Minimum optical phonon frequency, bulk modulus, elastic constant C44 and elastic constant C33 of crystals that contain molybdenum: calculated values

The following table holds the minimum optical phonon frequency, bulk modulus, elastic constant C44 and elastic constant C33 of 14 crystals that contain molybdenum. The values come from calculations in SevenNet 0.13.0 with SevenNet-l3i5.

| crystal | min. optical phonon at Γ (cm⁻¹) | bulk modulus (GPa) | C44 (GPa) | C33 (GPa) |
|---|---|---|---|---|
| Ta5MoN6 (P-31m) | −94 | 349.9 | 132 | 800.54 |
| Co2RuMo (P4/mmm) | −60 | 267.7 | 145 | 306.44 |
| Cr2WMoN4 (P3m1) | 53 | 327.5 | 47 | 749.45 |
| AlCo6Mo (P-6m2) | 65 | 210.6 | 70 | 373.21 |
| TiMo2C3 (P-6m2) | 69 | 331.3 | 91 | 697.69 |
| NbMoN2 (P-6) | 73 | 320.3 | 107 | 457.11 |
| TaMoC2 (P-3m1) | 77 | 262.5 | 122 | 571.82 |
| Zr2VMo2N5 (R3m) | 80 | 316.5 | 82 | 364.38 |
| Nb3AlPtMo3 (R3) | 96 | 206.3 | 86 | 284.17 |
| ZrMoCN (P3m1) | 97 | 288.0 | 95 | 389.19 |
| WMoC (R3m) | 122 | 239.6 | 80 | 380.57 |
| HfMoN (P3m1) | 127 | 279.7 | 88 | 350.41 |
| ZrMoN2 (P-6m2) | 152 | 305.5 | 119 | 525.90 |
| CrAlMo (I4mm) | 164 | 170.8 | 75 | 268.26 |

Of all entries, Ta5MoN6 has the highest bulk modulus (349.9 GPa) and CrAlMo the lowest bulk modulus (170.8 GPa). The bulk modulus and the elastic constant C33 tend to rise together: where the bulk modulus is higher, the elastic constant C33 is mostly higher as well.

The tendency does not hold for Zr2VMo2N5 compared with TaMoC2. Although the bulk modulus of Zr2VMo2N5 is higher, at 316.5 GPa against 262.5 GPa, its elastic constant C33 of 364.38 GPa is lower than the 571.82 GPa of TaMoC2. The comparison of Co2RuMo with AlCo6Mo gives a further exception. Although the bulk modulus of Co2RuMo is higher (267.7 GPa against 210.6 GPa), its elastic constant C33 is lower than that of AlCo6Mo (306.44 GPa against 373.21 GPa). The 3 crystals that contain aluminium have a mean bulk modulus of 195.9 GPa, the others a mean of 299.0 GPa.

Phonon frequencies below zero in this table are imaginary frequencies written with a negative sign. They indicate that this form of the structure is not stable.